We look at 12 crystals that contain rubidium. The table gives their density, band gap, net spin moment per atom and volume per atom. The values were calculated in GPAW 26.7.0 with PBEsol.

```
crystal                    density (g/cm³)  band gap (eV)  net moment per atom (μB)  volume per atom (Å³)
Rb3CrCl6 (I4/mmm)                      2.6          1.502                       0.3                 32.72
Rb3CrH6 (I4/mmm)                       3.1          1.803                       0.3                 16.65
Rb2ZnNiCl6 (P-3m1)                     3.5          1.210                       0.2                 24.41
Rb2KVF6 (Fm-3m)                        3.6          0.000                       0.2                 17.31
RbKRhF6 (F-43m)                        3.8          0.000                       0.1                 16.48
RbKMn2F6 (Fm-3m)                       3.8          1.058                       1.0                 15.03
Rb2MnTe2 (Ibam)                        4.2          0.752                       1.0                 38.30
RbMn2AsSe (I-4m2)                      4.3          0.000                       1.7                 27.02
Rb2OsBr3Cl3 (Fmm2)                     4.5          0.000                       0.2                 28.70
RbCrCuN2 (P-4m2)                       4.9          0.000                       0.4                 15.65
Rb2CrTlF6 (Fm-3m)                      5.0          2.119                       0.3                 18.10
RbNiF3 (cubic perovskite)              5.1          1.245                       0.0                 13.18
```

There is no clear connection between the density and the band gap in these data.